The table lists 11 crystals of three elements with their minimum optical phonon frequency and minimum direct gap. All values were calculated with PBE in the unnamed plane-wave code.

```
crystal,min. optical phonon at Γ (cm⁻¹),minimum direct gap (eV)
BC2N (P222_1),687.88,2.12
Si2GeN4 (Imma),168.45,1.85
NbAlO4 (Pnc2),140.64,3.33
CdSnF6 (R-3),76.04,3.91
BeGa2O4 (P2_1/m),76.02,2.80
Na3PSe4 (I-43m),62.59,1.15
LiBiTe2 (R-3m),48.14,1.09
HfSiC2 (P6_3mc),47.25,1.06
CdPbSe2 (P3m1),18.72,1.49
CsCu2Cl3 (Cmcm),-64.94,1.90
KInF4 (I-4m2),-124.15,4.02
```

Do not look for a pattern between minimum direct gap and minimum optical phonon frequency here. The table shows none.

Read the minus signs with care. A negative entry here is an imaginary frequency, and it tells us that the structure is unstable as it stands.